This page collects the calculated ionisation energy, electron affinity and band gap of 8 films that contain carbon, obtained with PBE0@PBE in GPAW. All crystal structures had been relaxed with another method, r2SCAN, before these runs.

| crystal | crystal structure | film | ionisation energy (eV) | electron affinity (eV) | band gap (eV) |
|---|---|---|---|---|---|
| Cs2PtC2(11-20) | P-3m1 | 11.5 Å | 2.98 | 0.7 | 2.266 |
| HfSiC2(11-20) | R3m | 8.2 Å | 4.54 | 2.4 | 2.128 |
| Rb2CO3(10-11) | P6_3/mcm | 6.1 Å | 4.93 | 0.4 | 4.481 |
| CaCN2(11-20) | R-3m | 5.6 Å | 5.22 | 1.0 | 4.185 |
| Li2CN2(100) | I4/mmm | 3.7 Å | 6.08 | 0.9 | 5.184 |
| CaCd2C3N6(010) | C2/m | 10.7 Å | 6.50 | 2.0 | 4.460 |
| CsCSN(100) | Pnma | 4.0 Å | 6.96 | 1.1 | 5.904 |
| BaMgC2O6(11-20) | R-3m | 7.5 Å | 8.21 | 1.7 | 6.501 |

A larger band gap tends to go with a higher ionisation energy. Cs2PtC2(11-20) goes against this: its band gap is larger than that of HfSiC2(11-20) (2.266 eV against 2.128 eV), yet its ionisation energy is lower (2.98 eV against 4.54 eV). Of all entries, BaMgC2O6(11-20) has the largest band gap (6.501 eV) and HfSiC2(11-20) the smallest band gap (2.128 eV).